This memo reports the gap between filled and empty levels, outward shift of the neighbours and defect formation energy of 10 point defects in crystals that contain tungsten. All values were calculated with rev-vdW-DF2 using CP2K 2026.2.

| crystal | crystal structure | defect | gap between filled and empty levels (eV) | mean outward shift of neighbours (Å) | defect formation energy (eV) |
|---|---|---|---|---|---|
| W3MoSe6S2 | Cm | Se-on-S antisite (site 2 of 2), cell of 24 atoms | 0.89 | 0.03 | 0.66 |
| WMoSe4 | P-6m2 | W-on-Se antisite (next to 3 W), cell of 24 atoms | 0.00 | −0.16 | 5.74 |
| W2Mo2SeS7 | Pm | W-on-Mo antisite (next to 5 S and 1 Se), cell of 24 atoms | 0.88 | −0.01 | 0.14 |
| W3Se2S4 | P3m1 | Se-on-S antisite (site 4 of 4), cell of 36 atoms | 0.82 | 0.03 | 0.72 |
| W3MoS8 | Pmm2 | Mo-on-W antisite (site 1 of 3), cell of 24 atoms | 0.88 | 0.00 | −0.13 |
| W3MoTe4Se4 | Pm | Te vacancy (site 1 of 4), cell of 23 atoms | 0.00 | −0.07 | 2.64 |
| WMoTe4 | P-6m2 | Mo vacancy, cell of 23 atoms | 0.00 | −0.06 | 2.76 |
| WMoTe2Se2 | P-6m2 | Se-on-W antisite, cell of 24 atoms | 0.04 | 0.12 | 3.78 |
| WS2 | P6_3/mmc | S vacancy, cell of 23 atoms | 0.44 | −0.04 | 3.55 |
| WMoSe3S | P3m1 | Se-on-W antisite, cell of 24 atoms | 0.02 | 0.09 | 5.23 |

The data indicate that defect formation energy and gap between filled and empty levels tend to move in opposite directions. A higher defect formation energy is mostly accompanied by a smaller gap between filled and empty levels. One exception is the Se-on-W antisite in WMoTe2Se2, compared with the Te vacancy in W3MoTe4Se4. Although the defect formation energy of the Se-on-W antisite in WMoTe2Se2 is higher (3.78 eV against 2.64 eV), its gap between filled and empty levels (0.04 eV) is larger than that of the Te vacancy in W3MoTe4Se4 (0.00 eV). At 5.74 eV, the defect formation energy of the W-on-Se antisite in WMoSe4 is the highest in this set. That of the Mo-on-W antisite in W3MoS8, at −0.13 eV, is the lowest. A mean defect formation energy of 1.70 eV is obtained for the 6 crystals that contain sulfur, against 3.73 eV for all others.

The defects are neutral, and their energies refer to atoms exchanged with the pure elements.